# Point defects in crystals that contain nitrogen: density of states near the Fermi level, distance to the site's neighbours and change in volume per atom

Using VASP 6.6.1 with PBE, we obtained the density of states near the Fermi level, distance to the site's neighbours and change in volume per atom of 9 point defects in crystals that contain nitrogen, listed in the table below.

```
crystal	crystal structure	defect	DOS within 0.4 eV of the Fermi level (states/eV per atom)	mean distance to neighbours (Å)	change in volume (%)
Nb2N	CdI2 type	W-doped, cell of 27 atoms	0.474	2.17	-0.59
NbVCN	R3m	25% Sb	0.434	2.22	7.02
TiN	I4/mmm	Sn-doped, +2.25% biaxial strain in the (001) plane, cell of 32 atoms	0.407	2.18	1.03
TiNbCN	R3m	Mn-doped, cell of 28 atoms	0.406	2.18	-0.44
HfTi2CN2	P3m1	25% Nb, +1% biaxial strain in the (0001) plane	0.354	2.23	1.11
HfN	zinc blende	Mo-doped, cell of 32 atoms	0.350	2.17	-0.78
ZrN	rock salt	6.25% Nb	0.325	2.30	-0.73
Zr2Hf3N5	R-3m	Sc-doped, cell of 30 atoms	0.307	2.27	-0.39
Hf4C3N	P4/mmm	Cl-doped, +1.6% biaxial strain in the (001) plane, cell of 32 atoms	0.191	2.53	1.36
```

Crystals with a larger distance to the site's neighbours mostly have a lower density of states near the Fermi level. An exception appears between NbVCN with 25% Sb (distance to the site's neighbours 2.22 Å, density of states near the Fermi level 0.434 states/eV per atom) and Mo-doped HfN (distance to the site's neighbours 2.17 Å, density of states near the Fermi level 0.350 states/eV per atom). The distance to the site's neighbours is larger for NbVCN with 25% Sb, but its density of states near the Fermi level is higher.